Tabulated formation energy, density and mean nearest-neighbour distance for crystals of space group Pmm2

For 12 crystals of space group Pmm2, the formation energy, density and mean nearest-neighbour distance were calculated with PBEsol in GPAW, and the results are collected in the following table. The mean atomic mass given in the table is not a result of the calculations but follows directly from the formula.

```json
[
  {"crystal": "CdPbSeS", "formation energy (eV/atom)": -0.4012, "mean atomic mass (u)": 107.7, "density (g/cm³)": 5.75, "mean nearest-neighbour distance (Å)": 2.639},
  {"crystal": "In2CuAg", "formation energy (eV/atom)": 0.0874, "mean atomic mass (u)": 100.3, "density (g/cm³)": 8.96, "mean nearest-neighbour distance (Å)": 2.794},
  {"crystal": "Zn8Te7Se", "formation energy (eV/atom)": -0.4266, "mean atomic mass (u)": 93.5, "density (g/cm³)": 5.73, "mean nearest-neighbour distance (Å)": 2.577},
  {"crystal": "ZrHf3Si4", "formation energy (eV/atom)": -0.5599, "mean atomic mass (u)": 92.4, "density (g/cm³)": 8.93, "mean nearest-neighbour distance (Å)": 2.723},
  {"crystal": "NiRu3", "formation energy (eV/atom)": 0.0886, "mean atomic mass (u)": 90.5, "density (g/cm³)": 11.84, "mean nearest-neighbour distance (Å)": 2.570},
  {"crystal": "GaCu6Ge", "formation energy (eV/atom)": -0.0857, "mean atomic mass (u)": 65.5, "density (g/cm³)": 8.87, "mean nearest-neighbour distance (Å)": 2.569},
  {"crystal": "Ba2TaAsO6", "formation energy (eV/atom)": -2.5442, "mean atomic mass (u)": 62.7, "density (g/cm³)": 7.34, "mean nearest-neighbour distance (Å)": 2.112},
  {"crystal": "TaNbV2Si4", "formation energy (eV/atom)": -0.3730, "mean atomic mass (u)": 61.0, "density (g/cm³)": 7.07, "mean nearest-neighbour distance (Å)": 2.557},
  {"crystal": "TiTaAl4Ni2", "formation energy (eV/atom)": -0.3079, "mean atomic mass (u)": 56.8, "density (g/cm³)": 6.62, "mean nearest-neighbour distance (Å)": 2.545},
  {"crystal": "ZrHf2GeO8", "formation energy (eV/atom)": -2.9399, "mean atomic mass (u)": 54.1, "density (g/cm³)": 8.35, "mean nearest-neighbour distance (Å)": 2.010},
  {"crystal": "AlGaB2As4", "formation energy (eV/atom)": 0.4475, "mean atomic mass (u)": 52.3, "density (g/cm³)": 4.72, "mean nearest-neighbour distance (Å)": 2.270},
  {"crystal": "CaS3", "formation energy (eV/atom)": -0.9260, "mean atomic mass (u)": 34.1, "density (g/cm³)": 2.72, "mean nearest-neighbour distance (Å)": 2.463}
]
```

- At one end of the range lies In2CuAg, with a mean nearest-neighbour distance of 2.794 Å, and at the other end lies ZrHf2GeO8, with a mean nearest-neighbour distance of 2.010 Å.
- As a rule, though not without exceptions, the crystals with the higher mean atomic masses are also those with the larger mean nearest-neighbour distances.
- An exception is provided by Ba2TaAsO6 and TiTaAl4Ni2. The mean atomic mass is higher for Ba2TaAsO6, at 62.7 u compared with 56.8 u, yet the mean nearest-neighbour distance of Ba2TaAsO6 is smaller, at 2.112 Å compared with 2.545 Å.